The table below summarises the band gap, volume per atom and maximum zone-centre phonon frequency without LO shift of 14 crystals of two elements. All values were obtained from revPBE+D3(BJ) calculations performed in CP2K.

```json
[
  {"crystal": "BaB6 (Pm-3m)", "band gap (eV)": 0.000, "volume per atom (Å³)": 10.84, "max. phonon at Γ, no LO shift (cm⁻¹)": 1162.26},
  {"crystal": "BP (wurtzite)", "band gap (eV)": 0.986, "volume per atom (Å³)": 11.10, "max. phonon at Γ, no LO shift (cm⁻¹)": 846.54},
  {"crystal": "Cu2O (Pn-3m)", "band gap (eV)": 0.493, "volume per atom (Å³)": 12.88, "max. phonon at Γ, no LO shift (cm⁻¹)": 662.18},
  {"crystal": "SiS2 (rutile)", "band gap (eV)": 0.000, "volume per atom (Å³)": 16.49, "max. phonon at Γ, no LO shift (cm⁻¹)": 530.59},
  {"crystal": "SnO (P4/nmm)", "band gap (eV)": 0.000, "volume per atom (Å³)": 17.55, "max. phonon at Γ, no LO shift (cm⁻¹)": 524.25},
  {"crystal": "SiSe2 (rutile)", "band gap (eV)": 0.000, "volume per atom (Å³)": 20.40, "max. phonon at Γ, no LO shift (cm⁻¹)": 388.96},
  {"crystal": "In2O (Pn-3m)", "band gap (eV)": 0.000, "volume per atom (Å³)": 21.99, "max. phonon at Γ, no LO shift (cm⁻¹)": 308.88},
  {"crystal": "As2Se3 (C2/m)", "band gap (eV)": 0.321, "volume per atom (Å³)": 22.04, "max. phonon at Γ, no LO shift (cm⁻¹)": 247.13},
  {"crystal": "InSe (P6_3/mmc)", "band gap (eV)": 0.434, "volume per atom (Å³)": 29.02, "max. phonon at Γ, no LO shift (cm⁻¹)": 231.17},
  {"crystal": "ZnSe (wurtzite)", "band gap (eV)": 1.463, "volume per atom (Å³)": 22.43, "max. phonon at Γ, no LO shift (cm⁻¹)": 230.89},
  {"crystal": "InAs (zinc blende)", "band gap (eV)": 0.000, "volume per atom (Å³)": 28.37, "max. phonon at Γ, no LO shift (cm⁻¹)": 216.37},
  {"crystal": "LaCu2 (P6/mmm)", "band gap (eV)": 0.000, "volume per atom (Å³)": 19.66, "max. phonon at Γ, no LO shift (cm⁻¹)": 203.13},
  {"crystal": "InAg3 (Cu3Au type)", "band gap (eV)": 0.000, "volume per atom (Å³)": 17.52, "max. phonon at Γ, no LO shift (cm⁻¹)": 177.48},
  {"crystal": "HgTe (zinc blende)", "band gap (eV)": 0.000, "volume per atom (Å³)": 35.01, "max. phonon at Γ, no LO shift (cm⁻¹)": 115.04}
]
```

BaB6 shows the highest maximum zone-centre phonon frequency without LO shift of the set (1162.26 cm⁻¹). At the other end lies HgTe, with 115.04 cm⁻¹. A larger volume per atom is, for the most part, accompanied by a lower maximum zone-centre phonon frequency without LO shift. Comparing As2Se3 with InAg3 illustrates a departure from the trend. With a volume per atom of 22.04 Å³ against 17.52 Å³, As2Se3 might be expected to follow the pattern, yet its maximum zone-centre phonon frequency without LO shift of 247.13 cm⁻¹ is higher than the 177.48 cm⁻¹ found for InAg3.